Calculated with PBE+D3(BJ) in CP2K, the formation energy and minimum direct gap of 6 crystals of two elements are set out below. The mean atomic mass requires no calculation, being determined by the formula.

<table>
<tr><th>crystal</th><th>structure</th><th>mean atomic mass (u)</th><th>formation energy (eV/atom)</th><th>minimum direct gap (eV)</th></tr>
<tr><td>LiF</td><td>rock salt</td><td>13</td><td>-3.0425</td><td>9.183</td></tr>
<tr><td>MgO</td><td>Pm-3n</td><td>20</td><td>-2.4722</td><td>2.830</td></tr>
<tr><td>MgS2</td><td>R-3m</td><td>29</td><td>-0.9441</td><td>1.059</td></tr>
<tr><td>P2S3</td><td>P2_1/c</td><td>32</td><td>-0.1454</td><td>1.445</td></tr>
<tr><td>IO3</td><td>P-1</td><td>44</td><td>0.2741</td><td>1.602</td></tr>
<tr><td>Te3O4</td><td>Pmmm</td><td>64</td><td>-0.4027</td><td>0.603</td></tr>
</table>

At 9.183 eV, the minimum direct gap of LiF is the largest in the table. The minimum direct gap of Te3O4, at 0.603 eV, is the smallest. Crystals with a larger minimum direct gap tend to have a lower mean atomic mass. Compare IO3 with MgS2: the minimum direct gap is 1.602 eV for IO3 and 1.059 eV for MgS2, so larger for IO3, whereas the mean atomic mass of IO3, 44 u, is higher than that of MgS2, 29 u.